We report the surface energy and mean nearest-neighbour distance of 9 films that contain silicon. All values were obtained from PET-MAD-S 1.6 calculations performed with UPET.

| crystal | crystal structure | film | surface energy (J/m²) | mean nearest-neighbour distance (Å) |
|---|---|---|---|---|
| SiC2(11-20) | P3m1 | 7.3 Å | 2.3 | 1.6580 |
| HfSiC2(11-20) | R3m | 6.6 Å | 1.7 | 1.9085 |
| Si2Ge2SnC(010) | Cm | 3.7 Å | 0.8 | 2.0455 |
| Ni2RuSi6(001) | Immm | 5.8 Å | 1.8 | 2.3229 |
| RuSi(001) | P2_13 | 7.1 Å | 2.3 | 2.4172 |
| HfTiSi2(010) | P2_1/m | 3.7 Å | 2.0 | 2.5127 |
| Ti2SiGe3(001) | P2/c | 8.7 Å | 1.6 | 2.5226 |
| WSiGe(001) | Cmcm | 4.6 Å | 1.8 | 2.5234 |
| WSi2(11-20) | P6_222 | 9.9 Å | 2.1 | 2.5292 |

The mean nearest-neighbour distance ranges from 1.6580 Å for SiC2(11-20) to 2.5292 Å for WSi2(11-20). For the crystals listed, the mean nearest-neighbour distance shows no evident dependence on the surface energy.